The work function and density of states near the Fermi level of 11 films with (0001) faces are tabulated below. I obtained them from calculations with PBE, carried out in VASP.

```
crystal         crystal structure                     film  work function (eV)  DOS within 0.2 eV of the Fermi level (states/eV per atom)
AgPd2(0001)                     –   7 Å, Pd at the surface               5.345                                                      0.881
Pd2Rh(0001)                     –  14 Å, Pd at the surface               5.076                                                      2.144
CrW4(0001)                   R-3m                   13.5 Å               4.171                                                      0.710
Al3Pt2(0001)                P-3m1                    5.2 Å               4.408                                                      0.317
LiZn3(0001)              P6_3/mmc                    4.4 Å               3.787                                                      0.431
Pd(0001)                      hcp                    9.3 Å               5.254                                                      2.374
Co3Ir2(0001)                    –  10 Å, Ir at the surface               5.405                                                      1.101
Nb2MoSi6(0001)                  –  13 Å, Mo at the surface               4.428                                                      0.532
Mg3Au(0001)              P6_3/mmc                   12.8 Å               3.323                                                      0.343
Co2Ag(0001)                     –   7 Å, Co at the surface               4.804                                                      1.960
Sn(0001)                 P6_3/mmc         15.4 Å, H-capped               4.515                                                      0.025
```

I find the largest work function for Co3Ir2(0001), 5.405 eV, and the smallest work function for Mg3Au(0001), 3.323 eV. Crystals with a higher density of states near the Fermi level tend to have a larger work function as well, though not in every case. Not every crystal fits. Compared with Sn(0001), CrW4(0001) has a higher density of states near the Fermi level (0.710 states/eV per atom versus 0.025 states/eV per atom) but a smaller work function (4.171 eV versus 4.515 eV).